This table holds 10 crystals of three elements. The density of states near the Fermi level and mean nearest-neighbour distance shown for each were calculated with r2SCAN in VASP.

```
crystal   structure  DOS within 0.2 eV of the Fermi level (states/eV per atom)  mean nearest-neighbour distance (Å)
Ti6GaSb       P-6m2                                                        0.9                                 2.87
Th2CoAu3      P-6m2                                                        0.9                                 2.86
BaPd2P2      I4/mmm                                                        0.4                                 2.60
Ta5NbC3          Cm                                                        0.2                                 2.19
AlCu2Pt         R3m                                                        0.2                                 2.50
Al6CuPt2      P-3m1                                                        0.3                                 2.52
TiNiSi4        Amm2                                                        0.5                                 2.44
Rb2TaBr6      Fm-3m                                                        1.0                                 2.83
Ta3Te5Se         Cm                                                        0.5                                 2.70
YPt3B          R-3m                                                        0.4                                 2.32
```

The 3 crystals that contain platinum have a mean density of states near the Fermi level of 0.3 states/eV per atom. For the others the mean is 0.6 states/eV per atom. A higher density of states near the Fermi level tends to come with a larger mean nearest-neighbour distance here, although the pattern is not strict. Among the exceptions I count TiNiSi4 and BaPd2P2. Here the crystal with the higher density of states near the Fermi level, TiNiSi4 (0.5 states/eV per atom against 0.4 states/eV per atom), has the smaller mean nearest-neighbour distance (2.44 Å against 2.60 Å). YPt3B and AlCu2Pt do not follow the tendency either: YPt3B has the higher density of states near the Fermi level (0.4 states/eV per atom against 0.2 states/eV per atom), yet its mean nearest-neighbour distance is smaller (2.32 Å against 2.50 Å).